We calculated the formation energy, volume per atom and density of 6 crystals that contain silicon with MACE-MPA-0, using MACE 0.3.16. The values are collected below.

| crystal | formation energy (eV/atom) | volume per atom (Å³) | density (g/cm³) |
|---|---|---|---|
| Si3GeO8 (Imm2) | −2.5184 | 8.5 | 4.6 |
| CeRuSi (P4/nmm) | −0.7649 | 20.0 | 7.4 |
| Zr3W2Si3 (P6_3/mcm) | −0.6408 | 16.9 | 8.9 |
| Ti4Si3Ge (Fmmm) | −0.5092 | 14.9 | 4.9 |
| V6SiAs (Pm-3) | −0.4276 | 12.9 | 6.6 |
| CdSiCO (P3m1) | 0.0506 | 14.0 | 5.0 |

The density and the volume per atom tend to rise together: where the density is higher, the volume per atom is usually larger. Compare V6SiAs and Ti4Si3Ge: the density of V6SiAs is higher (6.6 g/cm³ against 4.9 g/cm³), while its volume per atom of 12.9 Å³ is smaller than the 14.9 Å³ of Ti4Si3Ge. To get density, divide the mean atomic mass in u by the volume per atom in Å³ and multiply by 1.6605. The result is in g/cm³. Across the table the volume per atom ranges from 8.5 Å³ for Si3GeO8 to 20.0 Å³ for CeRuSi.